# Calculated band gaps of crystals of two elements

The table collects calculated band gaps for 10 crystals of two elements. The method was r2SCAN50, and the program VASP 6.6.1. Unlike the other columns, the mean atomic mass was not calculated but taken from the formula.

| crystal | band gap (eV) | mean atomic mass (u) |
|---|---|---|
| PbTe (rock salt) | 2.88 | 167.4 |
| CdTe (zinc blende) | 3.83 | 120.0 |
| PbS (rock salt) | 2.77 | 119.6 |
| MgTe (wurtzite) | 5.56 | 76.0 |
| NaI (zinc blende) | 7.22 | 74.9 |
| CdS (wurtzite) | 4.81 | 72.2 |
| CaSe (rock salt) | 5.54 | 59.5 |
| KBr (rock salt) | 8.27 | 59.5 |
| CaS (rock salt) | 6.04 | 36.1 |
| NaCl (rock salt) | 9.60 | 29.2 |

Crystals with a higher mean atomic mass mostly have a smaller band gap. An exception is NaI: its mean atomic mass is higher than that of CaSe (74.9 u against 59.5 u), yet its band gap is larger (7.22 eV against 5.54 eV).

Likewise, MgTe and CdS do not follow the pattern. The mean atomic mass of MgTe is higher than that of CdS (76.0 u and 72.2 u respectively), whereas its band gap is larger (5.56 eV against 4.81 eV). The band gap ranges from 2.77 eV for PbS to 9.60 eV for NaCl.